## Crystals of space group C2/m: calculated density, volume per atom and formation energy

Calculations with PET-MAD-S 1.6 in UPET provided the density, volume per atom and formation energy of the 8 crystals of space group C2/m listed here.

| crystal | density (g/cm³) | volume per atom (Å³) | formation energy (eV/atom) |
|---|---|---|---|
| ScAlN2 | 4.2 | 9.8 | −1.75 |
| Al5InN6 | 5.1 | 9.0 | −1.13 |
| ScGaN2 | 5.7 | 10.4 | −1.18 |
| GeSnBi2Sb2Te8 | 7.0 | 31.6 | −0.02 |
| GeBiSbTe4 | 7.1 | 30.7 | 0.03 |
| HfTi2CN2 | 8.2 | 10.5 | −1.71 |
| CuAu2Sn3 | 10.5 | 21.5 | −0.08 |
| Cu2Pt | 13.8 | 13.0 | −0.15 |

As a tendency, the formation energy is higher for the crystals with a larger volume per atom. The tendency fails for HfTi2CN2 and Al5InN6. Although HfTi2CN2 has the larger volume per atom, 10.5 Å³ against 9.0 Å³, its formation energy of −1.71 eV/atom is lower than the −1.13 eV/atom of Al5InN6.